In this round I calculated electron affinity, minimum direct gap and ionisation energy for 9 sheets that contain selenium using VASP 6.6.1 with vdW-DF-cx, and I list the values here. For the structures I used geometries previously relaxed with PBE+D3(BJ).

| crystal | form | electron affinity (eV) | minimum direct gap (eV) | ionisation energy (eV) |
|---|---|---|---|---|
| GeSn2Se6 | 3 layers | 5.6 | 0.3 | 5.9 |
| ZrHf2Se6 | single layer | 5.2 | 0.5 | 5.6 |
| PtSe2 | 2 layers | 4.7 | 0.8 | 4.9 |
| In2SeS | 4 layers | 4.9 | 0.8 | 5.7 |
| SnSe2 | 2 layers | 5.4 | 0.9 | 6.0 |
| Mo2Se3S | 2 layers | 4.4 | 1.3 | 5.5 |
| WSe2 | 3 layers | 3.9 | 1.6 | 5.0 |
| GeAsSe | 3 layers | 4.1 | 1.7 | 5.6 |
| Al2TeSe | 2 layers | 4.0 | 1.9 | 5.4 |

The ionisation energy ranges from 4.9 eV for PtSe2 to 6.0 eV for SnSe2. As far as I can see, the electron affinity tends to follow the ionisation energy: where the ionisation energy is higher, the electron affinity is usually larger too. The trend fails for GeAsSe and PtSe2. GeAsSe leads in ionisation energy, 5.6 eV to 4.9 eV, and yet its electron affinity of 4.1 eV is smaller than the 4.7 eV of PtSe2.